We calculated the effective hole mass and band gap of 9 crystals of two elements with LDA, using ABINIT. The results are shown in the table below. The atomic positions and cell shapes come from an earlier relaxation with PBEsol. The mean atomic mass is not a result of the calculations. It follows directly from the chemical formula.

\begin{tabular}{lrrrr}
\hline
crystal & structure & hole mass (mₑ) & mean atomic mass (u) & band gap (eV) \\
\hline
CaF2 & fluorite & 1.900 & 26 & 7.1 \\
BN & zinc blende & 0.525 & 12 & 4.4 \\
GaP & zinc blende & 0.198 & 50 & 1.4 \\
BaS3 & P-42\_1m & 0.727 & 58 & 1.3 \\
CuI & zinc blende & 0.349 & 95 & 1.1 \\
SnC & P6\_3mc & 0.235 & 65 & 0.9 \\
BaSe3 & P-42\_1m & 0.665 & 94 & 0.9 \\
Cs3Sb & Fm-3m & 0.633 & 130 & 0.7 \\
Li3P & P6\_3/mmc & 0.657 & 13 & 0.6 \\
\hline
\end{tabular}

The effective hole mass spans a range from 0.198 mₑ for GaP up to 1.900 mₑ for CaF2. These are the smallest and largest values in the table. Sorting the crystals by mean atomic mass does not bring any order into the effective hole mass. In this table, the two properties are not clearly related.

Measured band gaps are usually larger than those calculated with LDA.